# Computed density of states near the Fermi level, lattice parameter b and formation energy for a set of crystals of space group Pm that contain selenium

What follows is a table of 12 crystals of space group Pm that contain selenium together with their density of states near the Fermi level, lattice parameter b and formation energy, each value calculated with PBE+D3(BJ) in VASP.

| crystal | DOS within 0.2 eV of the Fermi level (states/eV per atom) | b (Å) | formation energy (eV/atom) |
|---|---|---|---|
| ZrPtTe2Se2 | 0.15 | 3.8492 | -0.721 |
| TaAlSe2S2 | 0.19 | 3.4384 | -0.871 |
| ZrHfTe3Se3 | 0.23 | 3.7545 | -0.829 |
| LuNbSe6 | 0.25 | 3.5708 | -0.859 |
| ZrSnTe2Se2 | 0.29 | 3.8137 | -0.632 |
| Ga2Sb2Te5Se | 0.32 | 4.0823 | -0.172 |
| PdPtTe2Se2 | 0.43 | 3.9157 | -0.357 |
| HfTaTe2Se2 | 0.45 | 3.6505 | -0.786 |
| VSnSe3S | 0.50 | 3.5000 | -0.495 |
| TiVSe3S | 0.53 | 3.3549 | -0.960 |
| TaMoSe2S2 | 0.54 | 3.2999 | -0.895 |
| Ta2Se3S | 0.70 | 3.3918 | -0.897 |

For most pairs of crystals in the table, the one whose formation energy is higher also has the larger lattice parameter b. The comparison between VSnSe3S and ZrHfTe3Se3 departs from this pattern, since VSnSe3S has the higher formation energy, -0.495 eV/atom against -0.829 eV/atom, while its lattice parameter b is smaller, 3.5000 Å against 3.7545 Å. For the 6 entries that contain tellurium, the lattice parameter b averages 3.8443 Å, compared with 3.4260 Å for all other entries. Looking at the lattice parameter b column, Ga2Sb2Te5Se stands at the top with 4.0823 Å, whereas TaMoSe2S2, at 3.2999 Å, has the smallest lattice parameter b of the table.